## Calculated entropy at 298 K, heat capacity at 300 K, bulk modulus and linear thermal expansion coefficient at 300 K, crystals of space group Fm-3m that contain tungsten

Below are entropy at 298 K, heat capacity at 300 K, bulk modulus and linear thermal expansion coefficient at 300 K for 6 crystals of space group Fm-3m that contain tungsten. All numbers come from our own PET-OMAD-S calculations in UPET 0.3.1.

```
crystal,entropy at 298 K (J/(K·mol of atoms)),isobaric heat capacity at 300 K (J/(K·mol of atoms)),bulk modulus (GPa),linear thermal expansion at 300 K (×10⁻⁶/K)
VW3,30.95,24,266,5
V3W,30.05,23,196,8
WMo3,30.09,24,269,5
Nb3W,35.86,24,176,7
NbW3,32.69,24,258,5
Cr3W,25.58,23,263,7
```

The table shows the heat capacity at 300 K mostly following the entropy at 298 K: higher entropy at 298 K, higher heat capacity at 300 K.